The gap between filled and empty levels, defect formation energy and maximum atomic spin moment of 6 point defects in crystals that contain oxygen were computed in VASP at the r2SCAN level and are listed here.

| crystal | crystal structure | defect | gap between filled and empty levels (eV) | defect formation energy (eV) | max. spin moment of an atom (μB) |
|---|---|---|---|---|---|
| Ba2NbGaO6 | P4/mmm | Ba vacancy, cell of 29 atoms | 0.00 | 9.366 | 0.31 |
| K6MgO4 | P6_3mc | K-on-Mg antisite, cell of 44 atoms | 0.00 | 5.128 | 0.21 |
| TiO2 | rutile | O vacancy, cell of 23 atoms | 0.02 | 0.358 | 0.35 |
| CaFeSeO | Pnma | Fe vacancy, cell of 31 atoms | 0.26 | 1.049 | 3.75 |
| YScSi2O7 | C2 | Si vacancy, cell of 32 atoms | 0.71 | 15.670 | 0.91 |
| ZrHf3O8 | I-42m | Hf vacancy (site 2 of 2), cell of 47 atoms | 0.98 | 17.193 | 0.67 |

In most pairs, the crystal with the larger gap between filled and empty levels also has the larger maximum atomic spin moment. Compare the Hf vacancy in ZrHf3O8 with the Fe vacancy in CaFeSeO: the gap between filled and empty levels is 0.98 eV against 0.26 eV, while the maximum atomic spin moment is 0.67 μB against 3.75 μB, so the Hf vacancy in ZrHf3O8 has the smaller maximum atomic spin moment despite the larger gap between filled and empty levels.